Calculated minimum direct gap, ionisation energy and electron affinity of films that contain oxygen

This table contains 7 films that contain oxygen. Their minimum direct gap, ionisation energy and electron affinity were computed in VASP 6.6.1 with BEEF-vdW. Prior to these calculations, all structures were relaxed with HSE06.

```
crystal,crystal structure,film,minimum direct gap (eV),ionisation energy (eV),electron affinity (eV)
LaZnPO(100),P4/nmm,12.0 Å,1.242,4.115,2.87
Ba3MoO6(010),C2/m,6.0 Å,2.024,4.576,2.55
LaBiTeO2(100),I4mm,4.0 Å,1.557,4.649,3.09
AlCuO2(10-10),P6_3/mmc,12.3 Å,2.144,5.088,3.57
La2MgHfO6(11-20),R-3,8.6 Å,3.508,6.030,2.57
SnO2(110),Pbcn,7.3 Å,1.609,7.577,6.00
RbReO4(001),I4_1/a,16.2 Å,4.418,7.853,3.43
```

Crystals with a higher ionisation energy tend to have a larger minimum direct gap as well. One exception is given by SnO2(110), whose ionisation energy (7.577 eV) is higher than that of AlCuO2(10-10) (5.088 eV) while its minimum direct gap (1.609 eV) is smaller than that of AlCuO2(10-10) (2.144 eV). A mean ionisation energy of 4.931 eV is found for the 3 crystals that contain lanthanum, compared with 6.274 eV for the rest.